Computed electron affinity and minimum direct gap across films with (110) faces

This entry collects 17 films with (110) faces. For each one, the electron affinity and minimum direct gap were calculated with r2SCAN+rVV10, and the runs were done in VASP 6.6.1. Structures were relaxed with PBE first, and the properties were then calculated on those fixed structures with a different method.

| crystal | crystal structure | film | electron affinity (eV) | minimum direct gap (eV) |
|---|---|---|---|---|
| InN(110) | zinc blende | 14.3 Å | 4.991 | 0.40 |
| HfSnO4(110) | C2/m | 11.3 Å | 4.751 | 2.86 |
| SiO2(110) | C222_1 | 13.2 Å | 4.703 | 2.07 |
| BSb(110) | zinc blende | 7.5 Å | 4.569 | 1.15 |
| AlP(110) | zinc blende | 15.6 Å | 4.457 | 1.94 |
| AlAs(110) | zinc blende | 12.2 Å | 4.315 | 1.92 |
| Sn(110) | diamond | 11.7 Å, H-capped | 4.276 | 0.37 |
| Sn2H(110) | – | 9 Å, H-capped, H at the surface | 4.096 | 0.62 |
| In2Se3(110) | Imm2 | 3.9 Å | 3.963 | 2.13 |
| GeSn(110) | zinc blende | 6.6 Å, H-capped | 3.715 | 1.29 |
| TiC(110) | zinc blende | 11.7 Å | 3.379 | 0.51 |
| YScN2(110) | P4/mmm | 11.8 Å | 2.976 | 0.45 |
| RbKAu2(110) | Heusler | 14.5 Å | 2.825 | 0.87 |
| AlHO2(110) | Pnma | 6.9 Å | 2.515 | 4.03 |
| HfO2(110) | I4_1/amd | 7.1 Å | 2.400 | 3.84 |
| LuN(110) | rock salt | 10.1 Å | 2.276 | 0.99 |
| C(110) | diamond | 3.8 Å, H-capped | 0.793 | 3.17 |

Within this table, the minimum direct gap and the electron affinity look unrelated. For the 4 entries that contain oxygen, the minimum direct gap averages 3.20 eV. For all other entries the average is 1.22 eV.